The table lists effective electron mass and band gap for 12 crystals that contain titanium. I calculated all values with PBEsol in GPAW 26.7.0. Structural relaxation was done separately, with PBE. Band gaps calculated with PBEsol are usually smaller than measured ones.

```
crystal,electron mass (mₑ),band gap (eV)
MgHfTiPbO6 (R3m),1.10,2.7
BaSrHfTiO6 (I-4),0.66,2.4
BaSrTi2O6 (I4mm),0.61,1.8
HfTiPb2O6 (R3m),1.28,2.6
TiSiC2 (P-4m2),0.52,0.4
ZrTiO4 (P4/nbm),3.05,2.9
Ba4TiSn3O12 (Im-3m),0.29,1.9
ZrHfTiSiO8 (I-4m2),1.70,3.6
TiO2 (C222_1),1.01,3.2
Mg2HfTiO6 (R3m),0.41,2.0
Ti2AgSbO6 (R3),1.26,2.1
BaSrTi2O6 (P4/mmm),0.57,1.7
```

ZrTiO4 has the largest effective electron mass in the table, 3.05 mₑ. Ba4TiSn3O12 has the smallest, 0.29 mₑ. Crystals with a larger band gap mostly have a larger effective electron mass too. One exception: TiO2 has a larger band gap than HfTiPb2O6, 3.2 eV against 2.6 eV, but its effective electron mass is smaller, 1.01 mₑ against 1.28 mₑ. The 4 crystals that contain barium have a mean effective electron mass of 0.53 mₑ. The others average 1.29 mₑ.